## Table of minimum direct gap and maximum zone-centre phonon frequency without LO shift for crystals of four elements

This entry recorded the minimum direct gap and maximum zone-centre phonon frequency without LO shift of 12 crystals of four elements. All values were calculated at the PBE level with VASP.

| crystal | structure | minimum direct gap (eV) | max. phonon at Γ, no LO shift (cm⁻¹) |
|---|---|---|---|
| Li2TaAsO6 | R-3 | 3.1 | 839.2 |
| HfSi2SnO8 | I-4m2 | 2.6 | 969.1 |
| NaLiNb2O4 | P-3m1 | 1.6 | 675.8 |
| Sr2InAgO4 | P4/mmm | 1.6 | 715.7 |
| ScNbN2O | Cmmm | 1.5 | 829.2 |
| K2CuBiBr6 | Fm-3m | 1.5 | 169.7 |
| CsBa2PCl2 | P-6m2 | 1.3 | 237.2 |
| Zn5TeSe2S2 | I-4m2 | 1.0 | 289.9 |
| MgCd2HgS4 | Amm2 | 0.8 | 309.5 |
| Sr2TiPbO6 | P4/mmm | 0.8 | 726.9 |
| ZrTiPd2Sn2 | P-4m2 | 0.5 | 214.8 |
| CsRbSnI6 | F-43m | 0.2 | 151.4 |

The minimum direct gap ranged from 0.2 eV for CsRbSnI6 to 3.1 eV for Li2TaAsO6. The table showed a tendency for crystals of higher maximum zone-centre phonon frequency without LO shift to have a larger minimum direct gap. Not every crystal followed this tendency. MgCd2HgS4, with a maximum zone-centre phonon frequency without LO shift of 309.5 cm⁻¹, had a higher maximum zone-centre phonon frequency without LO shift than K2CuBiBr6 (169.7 cm⁻¹), yet its minimum direct gap of 0.8 eV was smaller than the 1.5 eV of K2CuBiBr6. Another exception was found for Sr2TiPbO6 and CsBa2PCl2. Although Sr2TiPbO6 had the higher maximum zone-centre phonon frequency without LO shift, at 726.9 cm⁻¹ compared with 237.2 cm⁻¹ for CsBa2PCl2, its minimum direct gap (0.8 eV) was smaller than that of CsBa2PCl2 (1.3 eV).